Crystals of space group Cmcm that contain hydrogen and their computed formation energy, density of states near the Fermi level and lattice parameter c

For 9 crystals of space group Cmcm that contain hydrogen, we calculated formation energy, density of states near the Fermi level and lattice parameter c with LDA as implemented in CP2K 2026.2, and the results are collected below.

| crystal | formation energy (eV/atom) | DOS within 0.2 eV of the Fermi level (states/eV per atom) | c (Å) |
|---|---|---|---|
| SiH4 | 0.254 | 0.1 | 3.8671 |
| GeH4 | 0.179 | 0.1 | 4.1051 |
| SnH4 | 0.071 | 0.1 | 4.4237 |
| CrHSe2 | −0.296 | 0.2 | 4.9379 |
| CoHS2 | −0.500 | 0.2 | 4.3752 |
| NiHS2 | −0.405 | 0.3 | 4.7352 |
| TiHS2 | −1.185 | 0.4 | 4.7366 |
| CoHSe2 | −0.192 | 0.4 | 4.6571 |
| MnHSe2 | −0.263 | 0.5 | 5.0847 |

For the lattice parameter c, the extremes are MnHSe2 (5.0847 Å) and SiH4 (3.8671 Å). If you compare crystals two at a time, the one with the higher density of states near the Fermi level mostly also has the larger lattice parameter c.

The tendency does not hold for CoHSe2 compared with CrHSe2. Although the density of states near the Fermi level of CoHSe2 is higher, at 0.4 states/eV per atom against 0.2 states/eV per atom, its lattice parameter c of 4.6571 Å is smaller than the 4.9379 Å of CrHSe2. Taking the 3 crystals that contain selenium on their own gives a mean lattice parameter c of 4.8932 Å, against 4.3738 Å for the others. Look at SiH4 3.8671 Å, GeH4 4.1051 Å, SnH4 4.4237 Å: a single element moves down its group, and the lattice parameter c goes up every time.